# Crystals that contain copper: elastic constant C33, formation energy and elastic constant C13

We calculated the elastic constant C33, formation energy and elastic constant C13 of 6 crystals that contain copper. The method was LDA, and the program was CP2K 2026.2.

| crystal | structure | C33 (GPa) | formation energy (eV/atom) | C13 (GPa) |
|---|---|---|---|---|
| CuInS2 | I-42d | 105 | -0.628 | 71 |
| Ga2CuPS2 | I-4m2 | 131 | -0.616 | 73 |
| CuO | wurtzite | 306 | -0.605 | 157 |
| Al3CoCu | P3m1 | 303 | -0.438 | 66 |
| In2CuAsSe2 | I-4m2 | 84 | -0.338 | 54 |
| In2CuBiSe2 | I-4m2 | 65 | -0.204 | 47 |

The table shows a trend. When the elastic constant C13 is higher, the formation energy is mostly lower. CuInS2 and CuO are a counterexample. With 157 GPa against 71 GPa, CuO has the higher elastic constant C13. But its formation energy is higher: -0.605 eV/atom, against -0.628 eV/atom for CuInS2.

Of all crystals here, In2CuBiSe2 has the highest formation energy. Its value is -0.204 eV/atom. The lowest formation energy belongs to CuInS2, with -0.628 eV/atom. Split the table in two. The 3 crystals that contain indium have a mean formation energy of -0.390 eV/atom. The remaining ones average -0.553 eV/atom.